# Worked example: the volumes per atom of crystals that contain chlorine

The following table gives calculated values for the volumes per atom of 6 crystals that contain chlorine. The calculations were carried out in VASP 6.6.1 with BLYP+D3(BJ). The mean atomic mass is included for comparison. It is fixed by the formula and is not a computed result.

| crystal | structure | mean atomic mass (u) | volume per atom (Å³) |
|---|---|---|---|
| CaCl2 | rutile | 36.99 | 27.8 |
| K2NaCl3 | P-3m1 | 34.59 | 26.7 |
| NaCl | rock salt | 29.22 | 20.8 |
| NaCl | CsCl type | 29.22 | 19.6 |
| LiCl | rock salt | 21.20 | 15.5 |
| ClO | CsCl type | 25.72 | 13.3 |

- The volume per atom ranges from 13.3 Å³ for ClO to 27.8 Å³ for CaCl2.
- Broadly speaking, the volume per atom increases with the mean atomic mass in this set, so that a higher mean atomic mass generally means a larger volume per atom.
- Not every crystal fits this picture. For ClO the mean atomic mass is 25.72 u, which is higher than the 21.20 u of LiCl, but for LiCl the volume per atom is 15.5 Å³, and that of ClO, 13.3 Å³, is smaller.